# Computed mean nearest-neighbour distance and density of crystals that contain mercury

I calculated the mean nearest-neighbour distance and density of 15 crystals that contain mercury with MACE-MPA-0 in MACE, and the results are in the table below. The mean atomic mass column does not come from the calculations but from the chemical formula.

| crystal | mean nearest-neighbour distance (Å) | mean atomic mass (u) | density (g/cm³) |
|---|---|---|---|
| Mg2ZnHgTe3S (Pmm2) | 2.625 | 91 | 4.9 |
| MgCd3HgTe5 (Imm2) | 2.860 | 120 | 5.5 |
| Al4NiHg (R-3m) | 2.452 | 61 | 5.7 |
| MgZnCd2Hg2Te6 (C2) | 2.799 | 123 | 5.8 |
| ZnHgS2 (P-4m2) | 2.431 | 83 | 5.9 |
| Cd2Hg2SeS3 (P3m1) | 2.604 | 100 | 6.0 |
| MgZn2HgO4 (P3m1) | 2.032 | 52 | 6.4 |
| Hg6SeS5 (P3m1) | 2.608 | 120 | 7.2 |
| Au2HgSiSe4 (I-42m) | 2.460 | 117 | 7.4 |
| Hg2TeSe (R3m) | 2.765 | 152 | 7.4 |
| Zn6HgO7 (C2/m) | 2.135 | 50 | 7.4 |
| Zr3Hg (Pm-3n) | 2.855 | 119 | 9.2 |
| HgTe (rock salt) | 3.089 | 164 | 9.2 |
| CdHgO2 (P4/mmm) | 2.432 | 86 | 9.9 |
| AgHgPd2 (C2/m) | 2.859 | 130 | 12.5 |

HgTe has the largest mean nearest-neighbour distance in the table, 3.089 Å, and MgZn2HgO4 the smallest, 2.032 Å. On the whole, the mean nearest-neighbour distance tends to be larger where the mean atomic mass is higher. This does not hold for Hg2TeSe and MgCd3HgTe5. Although Hg2TeSe has a higher mean atomic mass, 152 u against 120 u, its mean nearest-neighbour distance of 2.765 Å is smaller than the 2.860 Å of MgCd3HgTe5. The same happens with Au2HgSiSe4 and Mg2ZnHgTe3S. Although Au2HgSiSe4 has a higher mean atomic mass than Mg2ZnHgTe3S (117 u versus 91 u), it has a mean nearest-neighbour distance of 2.460 Å, which is smaller than the 2.625 Å found for Mg2ZnHgTe3S.